I calculated the band gaps of 8 crystals of space group I4_1/amd with PBEsol. The program used was CP2K. The results are collected in the table. These calculations start from structures that had already been relaxed with r2SCAN. The mean atomic mass follows from the formula alone. No calculation was needed for it.

| crystal | band gap (eV) | mean atomic mass (u) |
|---|---|---|
| BaAg2O2 | 1.646 | 77.0 |
| Ta2CN | 0.000 | 97.0 |
| MgCu2 | 0.000 | 50.5 |
| WB | 0.000 | 97.3 |
| LiTiO2 | 0.000 | 21.7 |
| HfO2 | 4.463 | 70.2 |
| SrAg2O2 | 1.320 | 67.1 |
| CaAg2O2 | 1.208 | 57.6 |

One element changes down its group in the series CaAg2O2 1.208 eV, SrAg2O2 1.320 eV, BaAg2O2 1.646 eV. Along this series, the band gap grows at each step. In this table, the mean atomic mass and the band gap are not clearly related. The 5 crystals that contain oxygen have a mean band gap of 1.727 eV. The other crystals have a mean band gap of 0.000 eV. The band gaps here come from PBEsol. Such band gaps are usually smaller than the measured ones.